### Results for crystals that contain germanium: volume per atom and density

Calculations with AM05 in SIESTA gave the volume per atom and density of the 19 crystals that contain germanium listed here.

```
crystal        structure  volume per atom (Å³)  density (g/cm³)
Mg3ZnGe2O8          R-3m                10.345             4.72
V2GeSnH2            Pmm2                11.410             7.16
TiNi8Si6Ge            R3                11.570             6.80
Ni4GeSn            P-6m2                12.606             9.35
Li2ZnGe            F-43m                14.063             4.48
VGaGe               Fdd2                14.364             7.45
TiNbSiGe            Pmm2                15.530             6.46
PdGe                Pnma                15.925             9.34
LiAlGe      half-Heusler                17.894             3.30
Ti2GeO6             C222                18.778             2.60
GeS              WC type                19.541             4.45
Si2Ge              I-4m2                21.227             3.36
Si14GePb           P-42m                21.363             3.27
Si7Ge               C2/m                22.050             2.53
Mg4GePb           P4/mmm                24.422             4.27
GeSn2Se3           P-3m1                25.349             5.97
Ca3GeS             Pm-3m                28.033             2.66
GeSe2              I-42d                28.812             4.43
Rb2GeS3             C2/m                31.777             2.96
```

Crystals with a higher density mostly had a smaller volume per atom. GeSn2Se3 and LiAlGe did not follow this tendency. GeSn2Se3 had the higher density of the two (5.97 g/cm³ against 3.30 g/cm³), but its volume per atom of 25.349 Å³ was larger than the 17.894 Å³ of LiAlGe. For GeSn2Se3 the volume per atom was larger than for LiAlGe, but the atoms were heavier on average (91.2 u against 35.5 u), and this made GeSn2Se3 the denser one.